**Calculated mean nearest-neighbour distance, shear modulus, Grüneisen parameter and elastic constant C11 for a set of crystals that contain boron**

The table lists 10 crystals that contain boron. For each, the mean nearest-neighbour distance, shear modulus, Grüneisen parameter and elastic constant C11 come from PBEsol calculations run in VASP 6.6.1.

```
crystal,structure,mean nearest-neighbour distance (Å),shear modulus (GPa),Grüneisen parameter at 300 K,C11 (GPa)
BAs,zinc blende,2.0688,128,0.8,276.6
Sc3HfB8,P6/mmm,2.0382,220,1.3,547.2
SrSnB2O6,R-3,1.5645,50,0.6,243.1
MgSc3B8,P6/mmm,2.0315,182,1.2,491.7
BP,zinc blende,1.9577,164,0.7,346.1
HfAl3B8,P6/mmm,1.9525,121,1.8,483.6
ReB2,P6_3/mmc,1.9547,286,1.4,667.0
LaRu3B2,P6/mmm,2.3255,104,2.1,375.1
InBAs2,R3m,2.2244,33,0.6,98.8
B3SbAs2,I-4m2,2.1147,109,0.8,283.3
```

The elastic constant C11 is highest for ReB2 (667.0 GPa) and lowest for InBAs2 (98.8 GPa). There is a tendency for the elastic constant C11 to be higher in crystals whose shear modulus is higher. Compare BAs with LaRu3B2: shear modulus 128 GPa against 104 GPa, elastic constant C11 276.6 GPa against 375.1 GPa. The shear modulus of BAs is higher, and still its elastic constant C11 is lower.